Elastic constant C33 and bulk modulus of crystals that contain iodine

For 12 crystals that contain iodine, elastic constant C33 and bulk modulus were calculated with LDA in SIESTA, and the table gives the results.

```
crystal	structure	C33 (GPa)	bulk modulus (GPa)
WPI	P-6m2	184.03	82
MgScS2I	I-4m2	93.20	60
CuAgI2	P3m1	76.84	46
Zn2PI	P3m1	63.25	43
Be2PI	P3m1	60.98	48
AgI	wurtzite	55.85	41
Zn2AsI	R3m	55.80	40
MgZnPI	P3m1	45.86	37
Mg2PI	P3m1	37.03	29
MgZnAsI	P3m1	34.77	32
MgI2	R-3m	29.75	22
MgI2	CdI2 type	25.15	20
```

Of all entries, WPI has the highest elastic constant C33 (184.03 GPa) and MgI2 (CdI2 type) the lowest (25.15 GPa). As a rule, though not in every case, the crystals with a higher elastic constant C33 also have a higher bulk modulus. CuAgI2 and Be2PI go against this tendency. The elastic constant C33 of CuAgI2 is 76.84 GPa and that of Be2PI is 60.98 GPa, but the bulk modulus of CuAgI2, 46 GPa, is lower than that of Be2PI, 48 GPa. The 6 crystals that contain magnesium have a mean elastic constant C33 of 44.29 GPa, the others one of 82.79 GPa.